# Computed density of states near the Fermi level and work function of films with (100) faces

This table covers 10 films with (100) faces. Their density of states near the Fermi level and work function were obtained from calculations with LDA in GPAW 26.7.0. The geometries used here come from an earlier relaxation with PBEsol.

```
crystal	crystal structure	film	DOS within 0.2 eV of the Fermi level (states/eV per atom)	work function (eV)
Ag3Sn(100)	Pmmn	9.5 Å	0.3	4.76
Al16In3Sn2(100)	–	14 Å, Sn at the surface	0.5	4.26
ZrGe(100)	Pnma	7.0 Å	0.5	3.07
WMoN2(100)	Imm2	8.5 Å	0.6	4.70
TiWSi2Ge2(100)	C2	4.2 Å	0.6	4.87
ZrTiSi2Ge2(100)	C2	4.4 Å	0.6	4.36
TiPdSi2(100)	Pmn2_1	5.9 Å	0.7	4.78
Ru2SO3(100)	–	9 Å, S at the surface	0.7	5.65
Co2W2BAs(100)	Pmn2_1	6.8 Å	0.9	5.02
Ni3Ru(100)	Pmmn	8.2 Å	1.7	5.49
```

A larger work function tends to go with a higher density of states near the Fermi level, although not in every case. Take Ag3Sn(100) and ZrTiSi2Ge2(100). The work function of Ag3Sn(100) is larger, 4.76 eV against 4.36 eV, but its density of states near the Fermi level, 0.3 states/eV per atom, is lower than that of ZrTiSi2Ge2(100), 0.6 states/eV per atom.